Computed formation energy, Grüneisen parameter, product of resistivity and mean free path and Poisson's ratio for a set of crystals of space group F-43m

For each of 7 crystals of space group F-43m, the formation energy, Grüneisen parameter, product of resistivity and mean free path and Poisson's ratio given in the table were obtained from PBEsol calculations carried out with VASP.

```
crystal  formation energy (eV/atom)  Grüneisen parameter at 300 K  resistivity × mean free path (×10⁻¹⁶ Ω m²)  Poisson's ratio
Li2GaPt                      -0.647                         1.602                                        8.53           0.3258
Li2InPt                      -0.564                         1.553                                        9.32           0.3645
Li2GaAu                      -0.520                         1.731                                        8.83           0.3017
Li2GaRh                      -0.460                         1.420                                        9.49           0.3130
Li2AlRh                      -0.450                         1.319                                        9.53           0.3013
Li2InRh                      -0.356                         1.399                                       10.52           0.3460
TaW2Mo                       -0.113                         1.608                                        8.37           0.3056
```

The largest Grüneisen parameter in the table belongs to Li2GaAu, with 1.731. At the other end of the range lies Li2AlRh, with 1.319. The data suggest an inverse tendency: where the product of resistivity and mean free path is larger, the Grüneisen parameter is usually smaller. One departure from the trend concerns Li2GaAu and Li2GaPt. With 8.83 ×10⁻¹⁶ Ω m² against 8.53 ×10⁻¹⁶ Ω m², Li2GaAu has the larger product of resistivity and mean free path, but its Grüneisen parameter (1.731) is larger than that of Li2GaPt (1.602).